### Results for point defects in crystals that contain germanium, maximum shift of a host atom, defect formation energy and outward shift of the neighbours

I calculated the maximum shift of a host atom, defect formation energy and outward shift of the neighbours of 18 point defects in crystals that contain germanium with PBEsol in GPAW 26.7.0. The results are in the table.

| crystal | crystal structure | defect | max. shift of a host atom (Å) | defect formation energy (eV) | mean outward shift of neighbours (Å) |
|---|---|---|---|---|---|
| Si2GeC | P3m1 | Si-on-C antisite, +2% biaxial strain in the (0001) plane, cell of 36 atoms | 0.3 | -1.4 | 0.28 |
| Ge2PbC3 | P3m1 | Pb-on-Ge antisite (site 2 of 2), cell of 24 atoms | 0.2 | 1.8 | 0.15 |
| Ge5Sn | Cm | Sn-on-Ge antisite (site 10 of 10), cell of 36 atoms | 0.1 | -0.2 | 0.13 |
| MgZnGe2O6 | R3 | Ge-on-Zn antisite, cell of 40 atoms | 0.1 | 2.1 | 0.10 |
| Ba2SiGe | Amm2 | Ge-on-Si antisite, cell of 28 atoms | 0.0 | -0.3 | 0.04 |
| GeSnO4 | Pmn2_1 | Sn vacancy, cell of 23 atoms | 0.4 | 11.8 | 0.03 |
| Ge3Sn3N8 | Imm2 | N vacancy (site 3 of 4), cell of 27 atoms | 0.2 | 1.3 | -0.02 |
| SiGe2Sn | R3m | Si-on-Ge antisite (next to 3 Si and 1 Sn), cell of 28 atoms | 0.0 | 0.1 | -0.04 |
| Ti4Si3Ge | P2/m | Ti vacancy (site 2 of 2), cell of 31 atoms | 0.1 | 1.9 | -0.06 |
| Ge3N4 | P31c | N vacancy (site 3 of 4), cell of 27 atoms | 0.2 | 2.6 | -0.10 |
| SiGeO4 | P2_1 | Si-on-Ge antisite, cell of 24 atoms | 0.1 | -3.4 | -0.13 |
| GeTe | Cm | Te vacancy, −1.6% biaxial strain in the (10-10) plane, cell of 31 atoms | 0.6 | 2.0 | -0.14 |
| Si5Ge3 | P3m1 | Ge vacancy (site 1 of 3), cell of 31 atoms | 0.3 | 3.1 | -0.17 |
| SiGe3 | P-4m2 | Ge vacancy (next to 2 Ge and 2 Si), cell of 31 atoms | 0.5 | 3.1 | -0.38 |
| Si4Ge | R3m | Ge vacancy (site 2 of 2), cell of 29 atoms | 0.7 | 3.3 | -0.39 |
| SiGe | Cm | Si vacancy (site 4 of 4), cell of 31 atoms | 2.0 | 2.5 | -0.54 |
| Si5Ge6Sn | Cm | Ge vacancy (site 4 of 6), cell of 35 atoms | 2.1 | 2.3 | -0.61 |
| Si2GeSn | Pmm2 | Sn vacancy (site 1 of 2), cell of 23 atoms | 2.5 | 1.8 | -0.77 |

Crystals with a larger maximum shift of a host atom mostly have a smaller outward shift of the neighbours, though not without exceptions. An exception is the Si-on-C antisite in Si2GeC: its maximum shift of a host atom is larger than that of the Si-on-Ge antisite in SiGe2Sn (0.3 Å against 0.0 Å), yet its outward shift of the neighbours is larger (0.28 Å against -0.04 Å).

Each defect is neutral, and its energy is taken relative to the pure elements with which atoms are exchanged.